Table of minimum optical phonon frequency, density, birefringence and refractive index for crystals that contain oxygen

The table lists the minimum optical phonon frequency, density, birefringence and refractive index of 16 crystals that contain oxygen. All values were calculated with r2SCAN in the unnamed code.

| crystal | structure | min. optical phonon at Γ (cm⁻¹) | density (g/cm³) | birefringence, extraordinary less ordinary index | long-wavelength refractive index |
|---|---|---|---|---|---|
| NaAlO2 | R-3m | 208.40 | 3.63 | -0.0567 | 1.67 |
| LiNbO3 | P4mm | 181.88 | 3.91 | -0.1581 | 2.06 |
| TiO2 | P4_2/mnm | 77.78 | 4.25 | 0.2294 | 2.65 |
| Y2CN2O2 | P-3m1 | 120.94 | 4.26 | 0.2815 | 1.95 |
| MgSnB2O6 | R-3 | 218.03 | 4.51 | -0.1227 | 1.78 |
| NaNbO3 | R3c | 100.73 | 4.55 | -0.0801 | 2.18 |
| Mg2SnO4 | spinel | 152.73 | 4.88 | 0.0000 | 1.87 |
| CaSb2O6 | P-31m | 141.79 | 5.24 | -0.1791 | 1.83 |
| Ca2ScBiO6 | R-3 | 73.01 | 5.42 | 0.0120 | 2.09 |
| AlAgO2 | P6_3/mmc | 47.58 | 6.29 | -0.0992 | 2.30 |
| K2TaSbO6 | Fm-3m | 156.61 | 6.31 | 0.0000 | 2.05 |
| Ba2ZrSnO6 | Fm-3m | 83.00 | 6.67 | 0.0000 | 2.07 |
| CaPbO3 | R-3 | 102.64 | 6.78 | -0.1847 | 2.11 |
| Sr2HfSiO6 | Fm-3m | 98.11 | 6.85 | 0.0000 | 1.98 |
| PbTiO3 | cubic perovskite | -172.95 | 8.26 | 0.0000 | 2.75 |
| HfO2 | rutile | 96.45 | 9.27 | 0.1244 | 2.09 |

The minimum optical phonon frequency and the refractive index tend to move in opposite directions. This holds for most entries. LiNbO3 does not fit this pattern when set beside Y2CN2O2. Its minimum optical phonon frequency is higher, 181.88 cm⁻¹ against 120.94 cm⁻¹. Its refractive index is higher, 2.06 against 1.95. NaNbO3 and Ba2ZrSnO6 likewise contradict the tendency. Of the two, NaNbO3 has the higher minimum optical phonon frequency (100.73 cm⁻¹ versus 83.00 cm⁻¹). The refractive index of NaNbO3 (2.18) is still higher than that of Ba2ZrSnO6 (2.07). The highest minimum optical phonon frequency in the table belongs to MgSnB2O6, with 218.03 cm⁻¹. The lowest belongs to PbTiO3, with -172.95 cm⁻¹.

The phonon table lists imaginary frequencies as negative numbers. Each such entry shows that the structure is not stable in this form. Not every crystal listed has necessarily been made. Some exist only on paper. Calculations of this kind cannot decide the question.